For 7 films that contain zirconium, the table shows surface energy and mean nearest-neighbour distance. These are results of PET-OMat-S calculations run in UPET.

```
crystal	crystal structure	film	surface energy (J/m²)	mean nearest-neighbour distance (Å)
LuZr(010)	Cm	4.9 Å	1.218	3.063
ZrCuSiAs(100)	P4/nmm	7.3 Å	1.537	2.507
ZrVNi4(100)	C2/m	15.5 Å	2.040	2.486
ZrHfN(100)	Pmn2_1	8.2 Å	2.102	2.151
Zr2NbN3(10-10)	P-3m1	11.0 Å	2.157	2.164
ZrHf3N4(010)	C2/m	8.0 Å	2.206	2.162
ZrTa2C3(001)	Immm	4.8 Å	3.554	2.217
```

A higher surface energy tends to go with a smaller mean nearest-neighbour distance, though not in every case. One exception: ZrTa2C3(001) has a higher surface energy than ZrHfN(100), 3.554 J/m² against 2.102 J/m², but a larger mean nearest-neighbour distance, 2.217 Å against 2.151 Å. At the top of the range in mean nearest-neighbour distance stands LuZr(010), with 3.063 Å. At the bottom stands ZrHfN(100), with 2.151 Å.